Calculations with HISS in the unnamed code supply the Poisson's ratio and elastic constant C11 of 15 crystals of three elements, and these values make up the table below.

```
crystal                    Poisson's ratio  C11 (GPa)
TiPtGe (half-Heusler)                 0.32     253.10
Zn2SeO (P-4m2)                        0.33     172.39
ZnCd3Te4 (P3m1)                       0.33      67.15
TaW2Mo (Heusler)                      0.33     513.55
BaMgAl3 (I-4m2)                       0.18      86.52
TiAlPt2 (P4/mmm)                      0.30     364.28
BaMgGa3 (I-4m2)                       0.18      84.24
Y3AlO (Pm-3m)                         0.24     163.89
Mg2Sc6C (Fm-3m)                       0.21      98.66
Y3InO (Pm-3m)                         0.26     148.27
Mg2Sc6O (Fm-3m)                       0.22     101.77
BaMgSi3 (I-4m2)                       0.39      70.19
Y3GaO (Pm-3m)                         0.26     164.93
CaGeO3 (cubic perovskite)             0.24     388.39
Al2CuIr (Heusler)                     0.35     219.55
```

In this table, the Poisson's ratio and the elastic constant C11 show no clear relation to each other. Grouping the table, we obtain a mean elastic constant C11 of 88.28 GPa for the 5 crystals that contain magnesium and of 245.55 GPa for all others.